For 12 films that contain gallium the band gap, surface energy and electron affinity were computed with PBEsol, using GPAW, and the results are listed below.

```
crystal          crystal structure    film  band gap (eV)  surface energy (J/m²)  electron affinity (eV)
AlGaInSb3(100)                Imm2   8.9 Å            0.6                  0.536                   4.017
Li2Ga2Se3S(010)                 Cm   9.8 Å            1.0                  0.222                   4.423
GaSb(10-10)               wurtzite   3.7 Å            1.2                  0.432                   3.768
GaAlAs2(11-20)                 R3m  12.0 Å            0.9                  0.760                   4.284
GaInSb2(11-20)                 R3m   8.9 Å            0.6                  0.462                   3.969
AlGa2Sb3(110)               C222_1  17.4 Å            0.6                  0.835                   4.109
GaIn2As3(11-20)               P3m1   4.2 Å            1.5                  0.467                   3.661
GaInTe2(11-20)                R-3m   4.2 Å            0.4                  0.220                   4.797
AlGa2As3(010)                   Cm   6.0 Å            0.2                  0.805                   4.910
GaAuTeSe(11-20)                R3m   6.4 Å            0.3                  0.209                   4.636
Ga2HgSe2(010)                 C2/m   5.6 Å            0.7                  0.543                   4.436
GaAgAsBr(010)                   Cc   4.2 Å            2.1                  0.185                   3.543
```

Of all the entries, AlGa2As3(010) comes out with the largest electron affinity (4.910 eV) and GaAgAsBr(010) with the smallest (3.543 eV). The electron affinity and the band gap broadly run in opposite directions here. A larger electron affinity usually means a smaller band gap, though not in every case. An example that does not fit is Li2Ga2Se3S(010) against GaInSb2(11-20): 4.423 eV against 3.969 eV in electron affinity, but 1.0 eV against 0.6 eV in band gap, so the band gap of Li2Ga2Se3S(010) is larger. A similar case is GaAlAs2(11-20) against AlGaInSb3(100). The electron affinity of GaAlAs2(11-20) is larger (4.284 eV versus 4.017 eV), but its band gap of 0.9 eV is larger than the 0.6 eV of AlGaInSb3(100).